For each of 9 point defects in crystals that contain selenium, the following table gives the maximum gap near the Fermi level and defect formation energy as calculated with PBEsol in VASP.

| crystal | crystal structure | defect | max. gap near the Fermi level (eV) | defect formation energy (eV) |
|---|---|---|---|---|
| SrGa2Te2Se2 | Cccm | Sr-on-Te antisite, cell of 28 atoms | 0.267 | 0.7 |
| ReSeS | F-43m | S-on-Se antisite, cell of 24 atoms | 0.417 | −0.1 |
| ZnCd5Se4S2 | P3m1 | Se-on-S antisite (site 1 of 2), cell of 36 atoms | 0.592 | 0.1 |
| MoTeSe | – | Mo-on-Se antisite, sheet, cell of 36 atoms | 0.604 | 5.5 |
| PtSnTeSe2S | – | Sn-on-Te antisite, sheet, cell of 36 atoms | 0.608 | 0.9 |
| Ga6TeSe5 | – | Se vacancy (site 3 of 3), sheet, cell of 35 atoms | 0.792 | 2.9 |
| BaHg2Si2Se7 | Pc | Se-on-Si antisite (site 2 of 2), cell of 24 atoms | 0.827 | 2.0 |
| ZrSeO | P4/nmm | Zr vacancy, cell of 23 atoms | 0.951 | 8.1 |
| ZnCdSe2 | P3m1 | Se vacancy (next to 4 Cd), cell of 31 atoms | 1.043 | 2.4 |

Moving to entries with a larger maximum gap near the Fermi level, one usually finds that the defect formation energy is higher as well. One deviation concerns the Se-on-Si antisite in BaHg2Si2Se7 and the Mo-on-Se antisite in MoTeSe, where the maximum gap near the Fermi level is larger for the Se-on-Si antisite in BaHg2Si2Se7 (0.827 eV, compared with 0.604 eV for the Mo-on-Se antisite in MoTeSe) but the defect formation energy of the Se-on-Si antisite in BaHg2Si2Se7 (2.0 eV) is lower than that of the Mo-on-Se antisite in MoTeSe (5.5 eV). With 8.1 eV, the Zr vacancy in ZrSeO shows the highest defect formation energy in the table, while the lowest defect formation energy, −0.1 eV, belongs to the S-on-Se antisite in ReSeS. Averaged over the 3 entries that contain sulfur, the defect formation energy is 0.3 eV, whereas the remaining crystals average 3.6 eV. Close agreement in maximum gap near the Fermi level between the Mo-on-Se antisite in MoTeSe (0.604 eV) and the Sn-on-Te antisite in PtSnTeSe2S (0.608 eV) is not matched by their defect formation energy, which is 5.5 eV and 0.9 eV.